Crystals that contain tantalum: formation energy, shear modulus and maximum zone-centre phonon frequency without LO shift

Formation energy, shear modulus and maximum zone-centre phonon frequency without LO shift of 7 crystals that contain tantalum, from PET-OMAD-S calculations in UPET 0.3.1.

```
crystal            formation energy (eV/atom)  shear modulus (GPa)  max. phonon at Γ, no LO shift (cm⁻¹)
Ta2Ag (Fmmm)                             0.15                 42.5                                   163
TaAl3 (P4/mmm)                          −0.11                 35.4                                   324
Ta2Nb3C5 (Amm2)                         −0.25                117.1                                   555
TiTa2NbRu4 (Cmmm)                       −0.38                 72.0                                   253
TaNb3Sb2As2 (Cm)                        −0.44                 70.2                                   274
TaWN (P3m1)                             −0.53                 90.6                                   561
TaVC2 (P4/mmm)                          −0.56                168.1                                   694
```

Ta2Ag has the highest formation energy (0.15 eV/atom), and TaVC2 has the lowest formation energy (−0.56 eV/atom). Mostly, a crystal with a higher formation energy has a lower shear modulus. Against the trend, Ta2Nb3C5 has a higher formation energy than TaNb3Sb2As2, −0.25 eV/atom against −0.44 eV/atom, while its shear modulus of 117.1 GPa is higher than the 70.2 GPa of TaNb3Sb2As2.